Calculated distance to the site's neighbours, maximum gap near the Fermi level and change in volume per atom of arsenic-doped crystals

The distance to the site's neighbours, maximum gap near the Fermi level and change in volume per atom of 16 arsenic-doped crystals are given in the table below. None of these values is measured: each was calculated with PBE in VASP 6.6.1.

| crystal | crystal structure | defect | mean distance to neighbours (Å) | max. gap near the Fermi level (eV) | change in volume (%) |
|---|---|---|---|---|---|
| BP | wurtzite | As-doped, cell of 36 atoms | 2.051 | 1.081 | 0.969 |
| Al2GaBP4 | Pm | As-doped, cell of 32 atoms | 2.103 | 0.829 | 0.872 |
| SiC | wurtzite | As-doped, cell of 36 atoms | 2.237 | 2.028 | 4.317 |
| K3SbSe4 | R3c | As-doped, cell of 32 atoms | 2.370 | 1.545 | −0.755 |
| MgO | rock salt | As-doped, cell of 54 atoms | 2.372 | 2.246 | 4.918 |
| Zn3Cd2SeS4 | R3m | As-doped, cell of 30 atoms | 2.438 | 0.893 | 0.899 |
| SiGe | Imm2 | As-doped, −1.2% biaxial strain in the (110) plane, cell of 32 atoms | 2.451 | 0.404 | 0.381 |
| NbCu3Se4 | P-43m | As-doped, cell of 32 atoms | 2.451 | 1.206 | −0.010 |
| Ga3In2P5 | Imm2 | As-doped, cell of 30 atoms | 2.491 | 0.829 | 0.844 |
| ZnCdTeSe | Pmm2 | As-doped, cell of 32 atoms | 2.526 | 0.442 | −0.344 |
| CdS | I-4m2 | As-doped, −0.5% biaxial strain in the (001) plane, cell of 32 atoms | 2.607 | 0.743 | 0.644 |
| Cd3Te2Se | Imm2 | As-doped, cell of 30 atoms | 2.621 | 0.410 | −0.323 |
| KNbSe2 | P6_3/mmc | As-doped, −2% biaxial strain in the (0001) plane, cell of 32 atoms | 2.622 | 0.715 | 0.209 |
| MgPbSeS | R3m | As-doped, cell of 28 atoms | 2.796 | 0.688 | 0.275 |
| GeTe | R3m | As-doped, +1.6% biaxial strain in the (0001) plane, cell of 32 atoms | 2.871 | 0.654 | −1.865 |
| Sr3SbN | Pm-3m | As-doped, cell of 35 atoms | 3.649 | 0.290 | −0.744 |

Of the crystals in the table, As-doped MgO has the largest maximum gap near the Fermi level (2.246 eV) and As-doped Sr3SbN has the smallest maximum gap near the Fermi level (0.290 eV). In most cases a larger maximum gap near the Fermi level goes with a smaller distance to the site's neighbours. One exception concerns As-doped KNbSe2 and As-doped SiGe. The maximum gap near the Fermi level is larger for As-doped KNbSe2 (0.715 eV) than for As-doped SiGe (0.404 eV), while the distance to the site's neighbours of As-doped KNbSe2, at 2.622 Å, is larger than that of As-doped SiGe, at 2.451 Å. Another case that does not fit is As-doped MgO against As-doped BP. Although As-doped MgO has the larger maximum gap near the Fermi level, at 2.246 eV rather than 1.081 eV, its distance to the site's neighbours of 2.372 Å is larger than the 2.051 Å calculated for As-doped BP. If the table is split into the 3 crystals that contain tellurium and the remainder, the mean maximum gap near the Fermi level is 0.502 eV for the first group and 1.038 eV for the second.